### Results for point defects in crystals that contain oxygen: gap between filled and empty levels and change in volume per atom

The table lists the gap between filled and empty levels and change in volume per atom of 12 point defects in crystals that contain oxygen. All values were calculated with PBEsol in the unnamed code.

```
crystal     crystal structure                      defect  gap between filled and empty levels (eV)  change in volume (%)
PbO2                     Pa-3  Ga-doped, cell of 24 atoms                                     0.000                 −3.28
Ca2Ga2O5                 Ima2  Pb-doped, cell of 36 atoms                                     0.000                  4.94
Sr2SnO4                  Cmce  In-doped, cell of 28 atoms                                     0.000                  1.10
SnO2                 I4_1/amd   F-doped, cell of 30 atoms                                     0.000                  2.42
Ta2O5                    Cmmm  Ru-doped, cell of 28 atoms                                     0.222                 −1.08
ScNbO4                   P2/c                     12.5% V                                     2.652                 −1.05
SrWO4                  I4_1/a                      10% Lu                                     0.000                 −2.35
Ca3SiO                   Imma                     8.33% S                                     0.127                  2.86
MgZn7O8                  Amm2                     12.5% N                                     0.000                 −0.05
SiO2                    I-42d                    12.5% Li                                     0.000                  5.81
Al2O3                    R-3c  Mo-doped, cell of 40 atoms                                     1.682                  2.52
K2Ge2Pb2O7                P-3  Cs-doped, cell of 39 atoms                                     3.027                  1.77
```

In this table, the change in volume per atom and the gap between filled and empty levels show no clear relation. The change in volume per atom is largest for SiO2 with 12.5% Li, with 5.81 %. It is smallest for Ga-doped PbO2, with −3.28 %.